Results for elemental crystals: density and volume per atom

We calculated density and volume per atom for 6 elemental crystals with PBEsol+D3(BJ). Quantum ESPRESSO was used for all runs. The results are listed below.

```
crystal  structure  density (g/cm³)  volume per atom (Å³)
Pt             fcc            22.04                  14.7
Ir             fcc            23.10                  13.8
Na        P6_3/mmc             1.15                  33.1
Al             fcc             2.85                  15.7
Ir             hcp            22.96                  13.9
Sb             fcc             8.11                  24.9
```

The highest density is found for Ir (fcc), with 23.10 g/cm³. The lowest is found for Na, with 1.15 g/cm³. In most cases, the crystal with the higher density has the smaller volume per atom. The tendency does not hold for Sb and Al. Here Sb has the higher density, 8.11 g/cm³ against 2.85 g/cm³, but a larger volume per atom, 24.9 Å³ against 15.7 Å³. Sb has the larger volume per atom, yet it is denser than Al. Its atoms are heavier on average: 122 u against 27 u. Density is the mean atomic mass divided by the volume per atom, so the heavier atoms outweigh the larger volume.